Calculated mean nearest-neighbour distance and density of crystals of space group Pmm2

The mean nearest-neighbour distance and density listed here for 9 crystals of space group Pmm2 are calculated values (PET-OMat-S+D3(BJ), UPET 0.3.1). The mean atomic mass is given by the formula rather than calculated.

```
crystal    mean atomic mass (u)  mean nearest-neighbour distance (Å)  density (g/cm³)
Hg8Te7Se                  161.1                               2.7978              7.8
CdPbTeSe                  131.5                               2.7957              5.9
Cd8Te7Se                  117.0                               2.7804              5.7
Zn8Te7Se                   93.5                               2.5891              5.6
Ga3AlAs4                   67.0                               2.4568              4.9
Al5GaAs6                   54.5                               2.4548              4.0
YScIn2N4                   52.4                               2.3020              6.8
Ta2NbVO10                  47.6                               1.8973              6.4
HfTiGe2O8                  41.6                               1.8870              6.2
```

Every crystal holds the same rank in mean atomic mass as in mean nearest-neighbour distance. No crystal in the table exceeds Hg8Te7Se in mean nearest-neighbour distance (2.7978 Å), and none falls below HfTiGe2O8 (1.8870 Å).

Calculations of this kind do not show whether all of these crystals can be made. Some exist only on paper.